The 10 films that contain arsenic considered here were each calculated with WC, using SIESTA, and their minimum direct gap and ionisation energy are collected in the table. The calculations were performed on structures that had been relaxed with r2SCAN beforehand.

| crystal | crystal structure | film | minimum direct gap (eV) | ionisation energy (eV) |
|---|---|---|---|---|
| Ga2In3As5(11-20) | R3m | 4.2 Å | 1.88 | 5.19 |
| Ga5As3P2(100) | Imm2 | 3.9 Å | 1.76 | 5.29 |
| GaAs(001) | Pa-3 | 6.9 Å | 1.67 | 5.24 |
| Al3AsPN(11-20) | P3m1 | 7.3 Å | 1.32 | 5.17 |
| SrCuAs(11-20) | P6_3/mmc | 4.2 Å | 1.20 | 3.20 |
| In2AsP(11-20) | R3m | 8.5 Å | 1.18 | 4.99 |
| AlGaInAs3(010) | Imm2 | 10.3 Å | 1.11 | 4.93 |
| In5Sb2AsP2(11-20) | R3m | 8.7 Å | 0.96 | 4.80 |
| GaIn4As5(100) | I-4 | 14.2 Å | 0.84 | 4.52 |
| AlGa2As3(11-20) | P3m1 | 6.0 Å | 0.58 | 5.11 |

The largest minimum direct gap in the table belongs to Ga2In3As5(11-20), with 1.88 eV. At the other end of the range lies AlGa2As3(11-20), with 0.58 eV. In the majority of cases, the crystals of larger minimum direct gap are also those of higher ionisation energy. An exception is SrCuAs(11-20). Its minimum direct gap (1.20 eV) is larger than that of AlGa2As3(11-20) (0.58 eV), yet its ionisation energy, 3.20 eV, is lower than the 5.11 eV of AlGa2As3(11-20). SrCuAs(11-20) and In2AsP(11-20) have nearly the same minimum direct gap (1.20 eV and 1.18 eV), yet their ionisation energy values differ clearly, at 3.20 eV against 4.99 eV.